# The longitudinal speed of sound, density and elastic constant C11 of crystals of the CsCl type

For 14 crystals of the CsCl type, the longitudinal speed of sound, density and elastic constant C11 given below were calculated with LDA using Quantum ESPRESSO 7.5.

| crystal | longitudinal speed of sound (km/s) | density (g/cm³) | C11 (GPa) |
|---|---|---|---|
| KCl | 4.47 | 2.595 | 64.04 |
| CsCl | 3.13 | 4.476 | 44.49 |
| YZn | 4.44 | 6.130 | 103.51 |
| AlNi | 6.89 | 6.257 | 236.47 |
| AlCo | 7.59 | 6.540 | 328.65 |
| TiFe | 7.13 | 7.168 | 439.19 |
| AlPd | 5.68 | 8.062 | 221.01 |
| AlRu | 6.90 | 8.245 | 357.14 |
| AlRh | 6.59 | 8.396 | 332.76 |
| TiRu | 6.74 | 8.965 | 472.01 |
| MgAu | 3.68 | 11.041 | 121.84 |
| ScPt | 4.34 | 11.839 | 201.66 |
| TiRe | 5.32 | 13.582 | 411.40 |
| AlIr | 5.34 | 13.884 | 343.50 |

Among the crystals listed, AlCo has the highest longitudinal speed of sound, at 7.59 km/s, and CsCl the lowest longitudinal speed of sound, at 3.13 km/s. Where the longitudinal speed of sound is higher, the elastic constant C11 is usually higher too. Take AlNi and TiRe. The longitudinal speed of sound of AlNi is higher, 6.89 km/s against 5.32 km/s, but its elastic constant C11, 236.47 GPa, is lower than that of TiRe, 411.40 GPa.